# Summary of density, bulk modulus and volume per atom for crystals that contain carbon

We calculated the density, bulk modulus and volume per atom of 15 crystals that contain carbon with PET-MAD-S 1.6, using UPET, and the results are given below.

| crystal | structure | density (g/cm³) | bulk modulus (GPa) | volume per atom (Å³) |
|---|---|---|---|---|
| Ba2Cu2CS | P-6m2 | 5.964 | 58.21 | 20.689 |
| GaInC3N6 | R3c | 3.672 | 82.39 | 12.524 |
| NbSiGe2Sn2C2 | P3m1 | 5.773 | 91.61 | 18.972 |
| ZnGeCS | Pmm2 | 4.862 | 106.40 | 15.548 |
| Si7C3 | R3m | 2.876 | 131.37 | 13.433 |
| Si5Ge2C3 | I-4m2 | 3.872 | 143.17 | 13.796 |
| SnC | rock salt | 8.127 | 155.41 | 13.354 |
| Si4GeC5 | Cm | 3.819 | 200.81 | 10.655 |
| Zr6Hf2C3N5 | C2 | 8.480 | 208.86 | 12.366 |
| Zr3Hf3C2N4 | Amm2 | 10.087 | 210.35 | 12.199 |
| HfNbCN | P4/mmm | 10.751 | 249.22 | 11.484 |
| VMoC2 | Pmma | 7.162 | 261.89 | 9.906 |
| Hf3Nb5C7N | Amm2 | 9.824 | 262.26 | 11.601 |
| Nb2MoCN2 | P3m1 | 8.233 | 271.11 | 10.817 |
| TaW2Mo2C5 | P-6m2 | 12.438 | 292.08 | 10.689 |

The lowest bulk modulus in the table belonged to Ba2Cu2CS (58.21 GPa), the highest to TaW2Mo2C5 (292.08 GPa). On the whole, the volume per atom fell as the bulk modulus rose, though not in every case. Hf3Nb5C7N and Si4GeC5 went against this. Hf3Nb5C7N had the higher bulk modulus, 262.26 GPa against 200.81 GPa, but its volume per atom, 11.601 Å³, was larger than the 10.655 Å³ of Si4GeC5. The mean bulk modulus was 275.03 GPa for the 3 crystals that contain molybdenum, against 158.34 GPa for the rest.